Table of crystals that contain nitrogen with density and density of states near the Fermi level

We calculate density and density of states near the Fermi level for 7 crystals that contain nitrogen with RPBE, running VASP, and list the results below. The mean atomic mass is not a calculated result. It follows directly from the formula.

```
crystal           density (g/cm³)  DOS within 0.2 eV of the Fermi level (states/eV per atom)  mean atomic mass (u)
CdGeBiN (P3m1)              6.674                                                      0.151                 102.0
TiTaN (P3m1)               10.200                                                      0.281                  80.9
Nb3Mo2CN4 (Amm2)            8.269                                                      0.218                  53.9
NbN (wurtzite)              6.619                                                      0.300                  53.5
Ti2CdN2 (P4mm)              4.549                                                      0.542                  47.2
Nb2Si2CN (P4mm)             6.268                                                      0.341                  44.7
TiN (rock salt)             5.255                                                      0.439                  30.9
```

The density and the density of states near the Fermi level tend to move in opposite directions: a higher density usually comes with a lower density of states near the Fermi level. Not every pair follows the pattern. For TiTaN and CdGeBiN, the densities are 10.200 g/cm³ and 6.674 g/cm³, so TiTaN has the higher density, yet the densities of states near the Fermi level are 0.281 states/eV per atom and 0.151 states/eV per atom, and the density of states near the Fermi level of TiTaN is the higher one.